We computed the maximum gap near the Fermi level, distance to the site's neighbours, change in volume per atom and substitution energy of 10 point defects in crystals that contain barium at the PBEsol level in VASP, and the table gathers the values.

| crystal | crystal structure | defect | max. gap near the Fermi level (eV) | mean distance to neighbours (Å) | change in volume (%) | substitution energy (eV) |
|---|---|---|---|---|---|---|
| Ba2TaBiO6 | R-3 | Zr-doped, cell of 40 atoms | 2.196 | 2.08 | 0.1 | 0.521 |
| BaO2 | I4/mmm | Ca-doped, cell of 24 atoms | 2.565 | 2.62 | -1.6 | 0.272 |
| Ba3ZrSn2O9 | P4/mmm | H-doped, cell of 30 atoms | 1.846 | 2.09 | 1.6 | 4.051 |
| Ba3Hf2SnO9 | P4/mmm | Sr-doped, cell of 30 atoms | 2.740 | 2.90 | -0.6 | 0.241 |
| BaSrNiWO6 | F-43m | La-doped, cell of 40 atoms | 0.792 | 2.73 | -0.2 | -1.190 |
| BaS2 | C2/c | Se-doped, cell of 24 atoms | 1.319 | 2.27 | 0.8 | 0.205 |
| BaMg2Bi2 | P-3m1 | As-doped, cell of 30 atoms | 0.588 | 2.76 | -1.8 | -0.573 |
| Ba2ZrHfO6 | P4/mmm | Sn-doped, cell of 40 atoms | 3.331 | 2.08 | -0.2 | 5.636 |
| BaSrHfTiO6 | I-4 | Ta-doped, cell of 40 atoms | 2.678 | 1.99 | 1.3 | 0.942 |
| BaTiO3 | Amm2 | Gd-doped, cell of 30 atoms | 2.068 | 2.75 | -2.2 | -0.371 |

Of all the entries, Sn-doped Ba2ZrHfO6 reaches the largest maximum gap near the Fermi level (3.331 eV), while As-doped BaMg2Bi2 has the smallest maximum gap near the Fermi level (0.588 eV). On the whole, the substitution energy rises with the maximum gap near the Fermi level.

Sr-doped Ba3Hf2SnO9 and H-doped Ba3ZrSn2O9 run against this pattern. Sr-doped Ba3Hf2SnO9 has the larger maximum gap near the Fermi level (2.740 eV vs. 1.846 eV), and still its substitution energy, 0.241 eV, is lower than the 4.051 eV found for H-doped Ba3ZrSn2O9. Splitting the table, we find a mean maximum gap near the Fermi level of 2.916 eV for the 3 crystals that contain hafnium and of 1.625 eV for all others. The defects considered here are neutral. Their energies are given for atoms exchanged with the pure elements.